### Minimum optical phonon frequency and density of crystals that contain bromine

The table below lists the minimum optical phonon frequency and density of 19 crystals that contain bromine, which I calculated with SevenNet-0+D3(BJ) in SevenNet.

```
crystal             min. optical phonon at Γ (cm⁻¹)  density (g/cm³)
Hg3PBrO4 (P2_13)                              16.10            8.485
Au2IBr (I4_1md)                              -28.38            8.057
Bi4BrCl3O4 (Amm2)                             58.79            7.860
In2BrClO2 (Pmm2)                              39.68            4.978
NbInP2Br2 (Pm)                                24.82            4.953
Ti2IBrN2 (Pmm2)                               39.84            4.808
Cs2Cu2Br3Cl3 (Cm)                             28.00            4.423
LiInBr4 (Cmmm)                               -73.73            4.348
Sc2I3Br3 (R3)                                 41.02            4.285
LiGaBr4 (Cmmm)                              -112.19            4.278
Sc2H3Br3 (R32)                                86.87            4.192
MgGeBr6 (R3)                                  51.43            4.065
Ti2BrN2Cl (Pmm2)                              59.48            3.878
Cs3Na3Br2O2 (Fmmm)                           -49.76            3.812
Mg2Br3Cl (P2/m)                               43.54            3.472
NaMgHBr2 (P2/m)                               59.91            3.417
C5Br4 (P2_1/c)                                19.42            3.258
Mg2AsBr (R3m)                                -27.98            3.015
Mg2PBr (R3m)                                  42.40            2.574
```

Of all entries, Hg3PBrO4 shows the highest density (8.485 g/cm³), while Mg2PBr shows the lowest density (2.574 g/cm³). There is no consistent pattern linking density to minimum optical phonon frequency among these entries.

A negative value in this phonon table stands for an imaginary frequency. Where one appears, I take it to mean that the structure is not stable as given. Calculations of this kind cannot tell me whether every crystal here can be made, and some are known only on paper.